## Calculated effective electron mass, effective hole mass and Young's modulus for crystals that contain platinum

Below you find the effective electron mass, effective hole mass and Young's modulus of 6 crystals that contain platinum. None of these values were measured. They were calculated with PBEsol in VASP. The mean atomic mass was not computed by the program. It is simply worked out from the formula.

| crystal | structure | electron mass (mₑ) | mean atomic mass (u) | hole mass (mₑ) | Young's modulus (GPa) |
|---|---|---|---|---|---|
| Y3ScPt4Sb4 | P-43m | 0.08 | 132 | 0.13 | 141 |
| Ti4Pt4Sn3Pb | P-43m | 0.60 | 128 | 0.70 | 152 |
| CsKPt4Se6 | R3m | 0.35 | 119 | 1.01 | 34 |
| TiPtGe | half-Heusler | 0.54 | 105 | 0.64 | 171 |
| Cs2PtCl6 | Fm-3m | 0.83 | 75 | 3.28 | 17 |
| RbKPtCl6 | F-43m | 0.66 | 59 | 2.46 | 21 |

- The Young's modulus is highest for TiPtGe. Its value is 171 GPa. The Young's modulus is lowest for Cs2PtCl6. Its value is 17 GPa.
- Now compare the effective hole mass with the Young's modulus. Crystals with a larger effective hole mass mostly have a lower Young's modulus. This is a tendency, not a strict rule.
- The trend has exceptions, and Ti4Pt4Sn3Pb and Y3ScPt4Sb4 are one example. Ti4Pt4Sn3Pb has a larger effective hole mass than Y3ScPt4Sb4 (0.70 mₑ versus 0.13 mₑ). Still, the Young's modulus of Ti4Pt4Sn3Pb is higher (152 GPa versus 141 GPa).